# Phosphorus-doped crystals and their calculated change in volume per atom, substitution energy and density of states near the Fermi level

The following table summarizes the change in volume per atom, substitution energy and density of states near the Fermi level calculated for 15 phosphorus-doped crystals, where every calculation used HSE06 in the unnamed plane-wave code.

| crystal | crystal structure | defect | change in volume (%) | substitution energy (eV) | DOS within 0.4 eV of the Fermi level (states/eV per atom) |
|---|---|---|---|---|---|
| CuAsS | Pnma | P-doped, cell of 48 atoms | -0.65 | -0.05 | 0.02 |
| NbB | Cmcm | P-doped, cell of 28 atoms | 1.84 | 0.77 | 0.23 |
| ZrB2 | P6/mmm | P-doped, cell of 24 atoms | 2.62 | 2.33 | 0.17 |
| Y4HfN5 | I4/m | P-doped, cell of 30 atoms | 3.64 | 2.08 | 0.12 |
| Hf5Te4 | I4/m | P-doped, cell of 27 atoms | -1.14 | -0.45 | 0.46 |
| Ti2AlN | P6_3/mmc | P-doped, cell of 32 atoms | 3.64 | 3.40 | 0.33 |
| Ti5Se4 | I4/m | P-doped, cell of 27 atoms | -0.21 | 0.27 | 0.56 |
| GaTe | rock salt | P-doped, cell of 32 atoms | -2.09 | 0.66 | 0.34 |
| InAs | rock salt | P-doped, cell of 32 atoms | -0.64 | 0.16 | 0.48 |
| Zr3InN2 | P6_3/mmc | P-doped, cell of 36 atoms | 2.58 | 1.94 | 0.37 |
| Cu2GeSe3 | Imm2 | P-doped, cell of 30 atoms | -1.08 | 1.18 | 0.12 |
| Cu2GeS3 | Imm2 | P-doped, cell of 30 atoms | 0.09 | 1.56 | 0.10 |
| InSb | Cmcm | P-doped, cell of 24 atoms | -1.80 | 0.35 | 0.29 |
| La2CuO4 | I4/mmm | P-doped, cell of 35 atoms | 5.40 | 5.67 | 0.01 |
| Nb3S4 | P6_3/m | P-doped, cell of 28 atoms | -0.04 | 0.60 | 0.27 |

The substitution energy and the change in volume per atom tend to increase together, so that crystals whose substitution energy is higher mostly show a larger change in volume per atom. For P-doped GaTe and P-doped CuAsS the tendency does not hold. With 0.66 eV, the substitution energy of P-doped GaTe is higher than the -0.05 eV of P-doped CuAsS, yet its change in volume per atom, -2.09 %, is smaller than -0.65 %. All defects are neutral, and their energies refer to atoms exchanged with the pure elements.